The following table gives 7 crystals that contain aluminium together with their maximum zone-centre phonon frequency without LO shift, minimum optical phonon frequency and mean nearest-neighbour distance, as obtained from vdW-DF3-opt2 calculations run in Quantum ESPRESSO. The mean atomic mass was not obtained from the calculations but simply worked out from each formula.

| crystal | max. phonon at Γ, no LO shift (cm⁻¹) | mean atomic mass (u) | min. optical phonon at Γ (cm⁻¹) | mean nearest-neighbour distance (Å) |
|---|---|---|---|---|
| AlB2 (P6/mmm) | 970 | 16.2 | 281.7 | 1.95 |
| Sc3AlO (Pm-3m) | 502 | 35.6 | 227.5 | 2.36 |
| MgAl2Se4 (R-3m) | 462 | 56.3 | 39.8 | 2.41 |
| TaAl3 (I4/mmm) | 353 | 65.5 | 158.8 | 2.73 |
| TiAlPt2 (P4/mmm) | 329 | 116.3 | 77.6 | 2.68 |
| AlGeTe3 (P-31m) | 283 | 96.5 | 54.7 | 2.61 |
| AlPbTe3 (P-31m) | 243 | 123.4 | -35.6 | 2.85 |

As a rule, though not without exceptions, the crystals whose maximum zone-centre phonon frequency without LO shift is higher also have a higher minimum optical phonon frequency. One exception is worth pointing out: MgAl2Se4 has a higher maximum zone-centre phonon frequency without LO shift than TiAlPt2 (462 cm⁻¹ against 329 cm⁻¹), but its minimum optical phonon frequency is lower, 39.8 cm⁻¹ compared with 77.6 cm⁻¹. The minimum optical phonon frequency is highest for AlB2 (281.7 cm⁻¹) and lowest for AlPbTe3 (-35.6 cm⁻¹).

For newcomers to phonon tables: an imaginary frequency is listed as a negative number. If one appears, the structure cannot be stable in the form that was calculated.